### Calculated band gap, Debye temperature and bulk modulus of crystals of four elements

For this report, the band gap, Debye temperature and bulk modulus of 6 crystals of four elements were calculated with PBE+D3(BJ) using the unnamed plane-wave code, and the results are collected in the following table.

| crystal | band gap (eV) | elastic Debye temperature (K) | bulk modulus (GPa) |
|---|---|---|---|
| Mg2SiSnO6 (R3) | 3.545 | 683 | 164.7 |
| Ba2NbAlO6 (Fm-3m) | 3.073 | 561 | 165.8 |
| Ba2ScNbO6 (Fm-3m) | 2.777 | 545 | 152.3 |
| ZnCdSn2O6 (R3) | 1.224 | 361 | 138.8 |
| Li3AgAuH5 (Imm2) | 0.532 | 270 | 41.5 |
| Al2PBrCl2 (P2/m) | 1.925 | 192 | 14.1 |

At 165.8 GPa, the bulk modulus of Ba2NbAlO6 is the highest in the table, whereas Al2PBrCl2 has the lowest bulk modulus, with 14.1 GPa. The Debye temperature and the bulk modulus appear to be linked, since a higher Debye temperature generally comes with a higher bulk modulus in this set. Mg2SiSnO6 does not follow this trend, however: its Debye temperature is higher than that of Ba2NbAlO6 (683 K against 561 K), yet its bulk modulus, 164.7 GPa, is lower than the 165.8 GPa of Ba2NbAlO6.